### Crystals that contain aluminium and their calculated minimum direct gap, effective hole mass and effective electron mass

This table contains the minimum direct gap, effective hole mass and effective electron mass of 10 crystals that contain aluminium. All values were obtained from calculations with LDA in CP2K. The calculations were performed on crystal structures that had first been relaxed with rev-vdW-DF2.

\begin{tabular}{lrrrr}
\hline
crystal & structure & minimum direct gap (eV) & hole mass (mₑ) & electron mass (mₑ) \\
\hline
AlBP2 & Pmm2 & 0.76 & 0.48 & 0.453 \\
AlGa2N3 & Cmcm & 1.77 & 0.43 & 0.212 \\
Al3B5P8 & Pmm2 & 0.96 & 0.46 & 0.278 \\
AlGa2B3N6 & R3 & 2.13 & 1.17 & 0.496 \\
Al2GaBN4 & Pmm2 & 2.21 & 2.13 & 0.368 \\
AlBN2 & Pmm2 & 2.86 & 1.68 & 0.502 \\
Al3B5As8 & Pmm2 & 0.88 & 0.42 & 0.256 \\
YAlB2N4 & P3m1 & 0.88 & 1.23 & 0.456 \\
Al2GaBN4 & P3m1 & 1.75 & 0.51 & 0.934 \\
AlBN2 & Pmma & 2.76 & 1.77 & 0.530 \\
\hline
\end{tabular}

As a general tendency, rather than a rule, the crystals with a larger effective hole mass are also those with a larger minimum direct gap. Compared with AlGa2N3, YAlB2N4 has the larger effective hole mass (1.23 mₑ against 0.43 mₑ) and nevertheless the smaller minimum direct gap (0.88 eV against 1.77 eV), contrary to the tendency. Among these crystals, the effective hole mass is largest for Al2GaBN4 (Pmm2) (2.13 mₑ) and smallest for Al3B5As8 (0.42 mₑ).